For 10 nickel-doped crystals, the table gives the gap between filled and empty levels, maximum atomic spin moment and distance to the site's neighbours calculated with r2SCAN in the unnamed code.

\begin{tabular}{lrrrrr}
\hline
crystal & crystal structure & defect & gap between filled and empty levels (eV) & max. spin moment of an atom (μB) & mean distance to neighbours (Å) \\
\hline
LiSiBO4 & I-4 & Ni-doped, cell of 35 atoms & 1.741 & 1.899 & 1.809 \\
Ga2O3 & C2/m & Ni-doped, cell of 30 atoms & 1.292 & 1.938 & 1.848 \\
BN & wurtzite & Ni-doped, cell of 72 atoms & 0.989 & 1.599 & 1.792 \\
KFeSe2 & C2/c & Ni-doped, cell of 32 atoms & 0.625 & 3.331 & 2.320 \\
PbSe & rock salt & Ni-doped, cell of 32 atoms & 0.421 & 1.407 & 3.041 \\
SnS & Pnma & Ni-doped, cell of 32 atoms & 0.333 & 1.330 & 2.218 \\
GaCuSe2 & I-42d & Ni-doped, cell of 40 atoms & 0.000 & 1.301 & 2.358 \\
Cu2ZnSnS4 & I-4 & Ni-doped, cell of 40 atoms & 0.000 & 1.300 & 2.233 \\
Ba2CuO2F & R-3m & Ni-doped, cell of 42 atoms & 0.000 & 0.832 & 1.757 \\
ZnSnP2 & I-42d & Ni-doped, cell of 40 atoms & 0.000 & 0.985 & 2.242 \\
\hline
\end{tabular}

The 3 crystals that contain copper have a mean gap between filled and empty levels of 0.000 eV, the others one of 0.772 eV. Where the maximum atomic spin moment is larger, the gap between filled and empty levels tends to be larger too. Compared with Ni-doped LiSiBO4, Ni-doped KFeSe2 has the larger maximum atomic spin moment (3.331 μB against 1.899 μB), yet its gap between filled and empty levels, at 0.625 eV against 1.741 eV, is smaller.